I used GPAW 26.7.0 with PBE to calculate the densities of states near the Fermi level of the 17 crystals that contain carbon in this table. I did not calculate the mean atomic mass. It is fixed by the formula of each crystal.

\begin{tabular}{lrrr}
\hline
crystal & structure & mean atomic mass (u) & DOS within 0.2 eV of the Fermi level (states/eV per atom) \\
\hline
Si3Ge3Sn2C2 & Cm & 56.36 & 0.097 \\
LiHgB2C2 & P-3m1 & 42.20 & 0.231 \\
NbVSiC & P4/mmm & 45.99 & 0.670 \\
Ti2C & R-3m & 35.91 & 0.641 \\
Mo3GeSnC3 & P3m1 & 64.40 & 0.521 \\
GeSn2C & R3m & 80.52 & 0.191 \\
HfTaWC3 & Imm2 & 96.55 & 0.342 \\
SiSnC2 & R3m & 42.70 & 0.100 \\
Ge7C & P-43m & 65.05 & 0.096 \\
Zr2Hf3C5 & C2/m & 77.80 & 0.144 \\
Al2CdGeC & P3m1 & 50.20 & 0.299 \\
WSi2C3 & P3m1 & 46.01 & 0.267 \\
Zr2InC & P6\_3/mmc & 77.32 & 0.282 \\
HfMo2SiC2 & P3m1 & 70.42 & 0.798 \\
Si3Ge4SnPbC & Cm & 71.27 & 0.144 \\
Ga2Fe3Mo3C2 & P-4m2 & 61.89 & 0.826 \\
TiTaNbC3 & I4mm & 59.63 & 0.336 \\
\hline
\end{tabular}

- Of all entries, Ga2Fe3Mo3C2 comes out with the highest density of states near the Fermi level (0.826 states/eV per atom). The lowest density of states near the Fermi level is that of Ge7C, at 0.096 states/eV per atom.
- Set side by side, the mean atomic masses and densities of states near the Fermi level of these crystals show no clear pattern.
- The 3 crystals that contain molybdenum have a mean density of states near the Fermi level of 0.715 states/eV per atom, the others one of 0.274 states/eV per atom.
- Similar mean atomic mass does not mean similar density of states near the Fermi level here: NbVSiC (45.99 u, 0.670 states/eV per atom) and WSi2C3 (46.01 u, 0.267 states/eV per atom).